### Lattice parameter c and mean nearest-neighbour distance in crystals of space group R-3m that contain selenium

For 6 crystals of space group R-3m that contain selenium I computed the lattice parameter c and mean nearest-neighbour distance using SCAN+rVV10 as implemented in VASP. The values are collected below.

| crystal | c (Å) | mean nearest-neighbour distance (Å) |
|---|---|---|
| Sn2SeS3 | 17.9098 | 2.60 |
| Ge2SeS | 18.9995 | 2.73 |
| HfSe2 | 19.0893 | 2.66 |
| Sn2SeS | 20.3861 | 2.93 |
| Pb2SeS | 20.9094 | 3.00 |
| AlAgSe2 | 22.8685 | 2.47 |

Of all entries, AlAgSe2 comes out with the largest lattice parameter c (22.8685 Å), while Sn2SeS3 has the smallest (17.9098 Å). Knowing the lattice parameter c of a crystal in this table tells me little about its mean nearest-neighbour distance. The lattice parameter c grows steadily along Ge2SeS 18.9995 Å, Sn2SeS 20.3861 Å, Pb2SeS 20.9094 Å.